### Results for crystals of space group P3m1: volume per atom, net spin moment per atom and formation energy

I ran PBE calculations in the unnamed plane-wave code for 12 crystals of space group P3m1, and the table gives their volume per atom, net spin moment per atom and formation energy. Mean atomic masses are taken from the formulas and are not calculated results.

| crystal | volume per atom (Å³) | net moment per atom (μB) | mean atomic mass (u) | formation energy (eV/atom) |
|---|---|---|---|---|
| MgCo2O3 | 11.791 | 0.988 | 31.7 | −1.2739 |
| ZrCrSiN3 | 9.642 | 0.000 | 35.6 | −0.6923 |
| TiMnSbAs | 18.853 | 0.837 | 74.9 | −0.3885 |
| LaGd3S6 | 24.845 | 2.100 | 80.3 | −2.0490 |
| Co6Ni5Cu | 10.961 | 1.063 | 59.2 | 0.0037 |
| TiRu6Si3Ge3 | 14.973 | 0.089 | 73.6 | −0.2395 |
| Al7Co4Rh3 | 13.563 | 0.306 | 52.4 | −0.1986 |
| LaY2TiO6 | 13.504 | 0.100 | 46.1 | −3.1569 |
| ZrNbCrN3 | 10.555 | 0.000 | 46.4 | −1.0083 |
| MgCu5O6 | 11.739 | 0.140 | 36.5 | −0.7581 |
| GdSc4In3O12 | 12.269 | 0.350 | 43.7 | −2.6223 |
| CdCo3O4 | 12.909 | 1.124 | 44.2 | −0.6774 |

Crystals with a higher mean atomic mass mostly have a larger volume per atom as well. Co6Ni5Cu does not follow this: its mean atomic mass is higher than that of CdCo3O4 (59.2 u against 44.2 u), yet its volume per atom is smaller (10.961 Å³ against 12.909 Å³). The volume per atom is largest for LaGd3S6 (24.845 Å³) and smallest for ZrCrSiN3 (9.642 Å³).